**Table of volume per atom, minimum optical phonon frequency, formation energy and band gap for crystals that contain strontium**

We calculate the volume per atom, minimum optical phonon frequency, formation energy and band gap of 8 crystals that contain strontium with rVV10 in the unnamed code, and the table below gives the results.

```
crystal     structure  volume per atom (Å³)  min. optical phonon at Γ (cm⁻¹)  formation energy (eV/atom)  band gap (eV)
SrSnBr4        P4/nmm                  31.8                           -38.24                      -1.613            2.3
Sr2NbBiO6        Pmm2                  17.1                           -64.52                      -2.560            1.4
SrSiP2           P3m1                  27.2                           -29.64                      -0.204            0.0
SrSnO2         Cmc2_1                  17.5                          -118.56                      -2.152            1.0
SrZrSnPbO6      F-43m                  14.4                          -166.49                      -2.524            3.1
SrSnO2           P4mm                  17.8                           137.99                      -2.108            1.3
Sr2TaBiO6        Pmm2                  17.1                           -60.83                      -2.612            1.7
Sr2Bi2Te5       P-3m1                  38.2                           -33.05                      -0.606            0.0
```

We see volume per atom and minimum optical phonon frequency move together in most rows: a crystal with a larger volume per atom usually has a higher minimum optical phonon frequency. The tendency does not hold for SrSnBr4 and SrSnO2 (P4mm). Although SrSnBr4 has the larger volume per atom of the two, 31.8 Å³ against 17.8 Å³, its minimum optical phonon frequency of -38.24 cm⁻¹ is lower than the 137.99 cm⁻¹ of SrSnO2 (P4mm). The volume per atom of SrSnO2 (Cmc2_1) is 17.5 Å³ and that of SrSnO2 (P4mm) is 17.8 Å³, almost the same, yet the minimum optical phonon frequency differs clearly, -118.56 cm⁻¹ against 137.99 cm⁻¹.

In the phonon table, a negative frequency marks an imaginary mode. Such a mode shows that the structure is not stable in this form. Whether all of these crystals can be made lies outside what such calculations show, and some are known only on paper.